Here are 8 crystals of three elements. Their minimum direct gap and effective electron mass were calculated with PBE+U in SIESTA 5.4.2. The structures were relaxed with PBEsol beforehand. Mean atomic masses are from the formulas, not from the runs.

| crystal | structure | minimum direct gap (eV) | electron mass (mₑ) | mean atomic mass (u) |
|---|---|---|---|---|
| ZrGeO4 | Pc | 3.5 | 0.94 | 38 |
| Ti2GeO6 | C222 | 4.1 | 1.39 | 29 |
| ZrHfO4 | Pc | 3.8 | 1.41 | 56 |
| K2TiO3 | Immm | 1.7 | 0.99 | 29 |
| MgMn2O4 | Fddd | 1.8 | 0.97 | 28 |
| TaSbO5 | P2/m | 1.2 | 0.42 | 55 |
| V2Zn2O7 | C2/m | 2.4 | 1.37 | 31 |
| Ti2N2O | Cmc2_1 | 2.3 | 0.90 | 28 |

The largest effective electron mass belongs to ZrHfO4 (1.41 mₑ) and the smallest to TaSbO5 (0.42 mₑ). Crystals with a larger effective electron mass mostly have a larger minimum direct gap too. An exception: K2TiO3 has a larger effective electron mass than ZrGeO4 (0.99 mₑ, 0.94 mₑ), and still its minimum direct gap is smaller (1.7 eV, 3.5 eV). With almost equal effective electron mass (1.39 mₑ and 1.37 mₑ), Ti2GeO6 and V2Zn2O7 still differ clearly in minimum direct gap (4.1 eV and 2.4 eV).